**Calculated refractive index and heat capacity at 300 K for crystals that contain scandium**

Here we look at 13 crystals that contain scandium. For each one, the table gives the refractive index and heat capacity at 300 K as calculated with PBEsol using VASP.

| crystal | long-wavelength refractive index | isobaric heat capacity at 300 K (J/(K·mol of atoms)) |
|---|---|---|
| YScSi2O7 (C2) | 1.86 | 17.0 |
| LuScP2O8 (I-4m2) | 1.91 | 16.7 |
| ScBO3 (R-3c) | 1.99 | 16.0 |
| ScInO3 (P6_3/mmc) | 2.16 | 19.8 |
| ScAl2N3 (I-4m2) | 2.36 | 16.7 |
| ScGa2Cu3O6 (C2/m) | 2.46 | 19.7 |
| CuScO2 (R-3m) | 2.46 | 19.7 |
| Na3ScIn2S6 (C2/m) | 2.49 | 23.8 |
| Sc2AlInN4 (R-3m) | 2.92 | 19.4 |
| YScIn2N4 (R-3m) | 3.01 | 20.9 |
| YScInN3 (P3m1) | 3.07 | 20.7 |
| Sc2InN3 (P-3m1) | 3.09 | 20.1 |
| YScGaN3 (P3m1) | 3.13 | 20.4 |

Next, compare heat capacity at 300 K and refractive index. In this table, a higher heat capacity at 300 K usually goes along with a higher refractive index. Looking closely, Na3ScIn2S6 and Sc2InN3 do not fit the pattern. The heat capacity at 300 K is 23.8 J/(K·mol of atoms) for Na3ScIn2S6 and 20.1 J/(K·mol of atoms) for Sc2InN3, while the refractive index is 2.49 for Na3ScIn2S6 and 3.09 for Sc2InN3, so the refractive index of Na3ScIn2S6 is lower. A second exception appears when we compare ScInO3 with Sc2AlInN4. Of the two, ScInO3 has the higher heat capacity at 300 K (19.8 J/(K·mol of atoms) against 19.4 J/(K·mol of atoms)), yet its refractive index is lower than that of Sc2AlInN4 (2.16 against 2.92). On average, the heat capacity at 300 K is 20.8 J/(K·mol of atoms) for the 6 crystals that contain indium and 18.0 J/(K·mol of atoms) for the remaining ones. One caution: a calculation like this cannot show that all of these crystals can be made, and some of them exist only on paper.